Calculations with PBE0@PBE in GPAW gave minimum direct gaps for 7 crystals of four elements. The results are listed below. Before these calculations, the structures had been relaxed with PBEsol. The column for mean atomic mass is not a result of the calculations. It is taken from the formula.

| crystal | structure | minimum direct gap (eV) | mean atomic mass (u) |
|---|---|---|---|
| CdPbS2O6 | Pm | 5.4 | 48 |
| Ba2CaTeO6 | Fm-3m | 5.8 | 54 |
| CdPbSe2O6 | Pm | 5.0 | 57 |
| KLaHf2O6 | Pmm2 | 6.5 | 63 |
| CdPbTe2O6 | Pm | 3.4 | 67 |
| AlGaSbAs | R3m | 1.6 | 73 |
| Ba2InSbSe5 | Cmc2_1 | 2.6 | 101 |

KLaHf2O6 has the largest minimum direct gap in the table, 6.5 eV. The smallest minimum direct gap belongs to AlGaSbAs, with 1.6 eV. Where the minimum direct gap is larger, the mean atomic mass is mostly lower. KLaHf2O6 and CdPbS2O6 break the trend. The minimum direct gap is larger for KLaHf2O6 (6.5 eV) than for CdPbS2O6 (5.4 eV). The mean atomic mass is higher for KLaHf2O6 (63 u) than for CdPbS2O6 (48 u). In the series CdPbS2O6 5.4 eV, CdPbSe2O6 5.0 eV, CdPbTe2O6 3.4 eV, one element changes down its group. The minimum direct gap falls at every step.